Given below: ionisation energy, electron affinity and minimum direct gap of 16 films with (001) faces. All values were calculated with SCAN, using VASP. The crystal structures were relaxed beforehand with PBE.

```
crystal         crystal structure                    film  ionisation energy (eV)  electron affinity (eV)  minimum direct gap (eV)
SnTe(001)               rock salt                  16.0 Å                    4.21                    3.88                      0.3
SiGe(001)                    Pmma        22.4 Å, H-capped                    4.73                    3.81                      0.9
PbCO3(001)                   Pnma                  17.1 Å                    6.30                    2.64                      3.7
TlI(001)                rock salt                  10.7 Å                    5.68                    2.97                      2.7
Ga2Ge2O7(001)                C2/c                   9.3 Å                    7.75                    4.54                      3.2
SiO2(001)                P4_12_12                   7.1 Å                    8.49                    4.56                      4.0
GeO2(001)                P4_12_12                   9.1 Å                    8.46                    6.24                      2.2
Si5Te2O8(001)                   –  9 Å, Te at the surface                    5.90                    4.05                      1.9
MgC2(001)                  I4/mmm                  14.1 Å                    7.07                    4.46                      2.8
CaWO4(001)                 I4_1/a                   5.8 Å                    7.91                    3.26                      4.6
ZrO2(001)                I4_1/amd                  13.5 Å                    6.19                    2.61                      3.7
CsGaS2(001)                  C2/c                  13.8 Å                    5.48                    2.47                      3.0
PbSe(001)               rock salt                   9.3 Å                    4.73                    3.75                      1.0
SiGeO4(001)                P2_1/c                   9.4 Å                    7.55                    4.40                      3.2
ZnAs(001)                    Pbca                  11.5 Å                    4.91                    4.11                      1.0
Hf2Ge3O10(001)                  –  7 Å, Hf at the surface                    4.11                    2.24                      1.9
```

Crystals with a larger minimum direct gap mostly have a higher ionisation energy as well. Counterexample: ZrO2(001) and GeO2(001). Minimum direct gap: 3.7 eV and 2.2 eV. Ionisation energy: 6.19 eV and 8.46 eV. So ZrO2(001) has the larger minimum direct gap and yet the lower ionisation energy.